# Calculated change in volume per atom and distance to the site's neighbours of point defects in crystals that contain palladium

For 8 point defects in crystals that contain palladium, we calculated the change in volume per atom and distance to the site's neighbours with CHGNet 0.3.0, using the chgnet package. The results are collected in the table below.

```
crystal	crystal structure	defect	change in volume (%)	mean distance to neighbours (Å)
PdPt4	C2/m	12.5% Ni, +0.5% biaxial strain in the (001) plane	-2.306	2.756
HfPdSi	Pnma	25% As	1.334	2.720
CuPd	CsCl type	12.5% Pt	1.964	2.685
Pd	fcc	6.25% Re	-0.723	2.728
InPd	P4/mmm	25% Hg, +1% biaxial strain in the (001) plane	0.128	2.867
Ni3Pd	Cu3Au type	16.7% Au	9.227	2.648
CeMgPd	P-62m	11.1% Sr	1.447	3.340
NiPdSi2	Pmm2	12.5% C	-0.426	2.593
```

The distance to the site's neighbours is largest for CeMgPd with 11.1% Sr (3.340 Å) and smallest for NiPdSi2 with 12.5% C (2.593 Å). In this table, the distance to the site's neighbours shows no clear dependence on the change in volume per atom.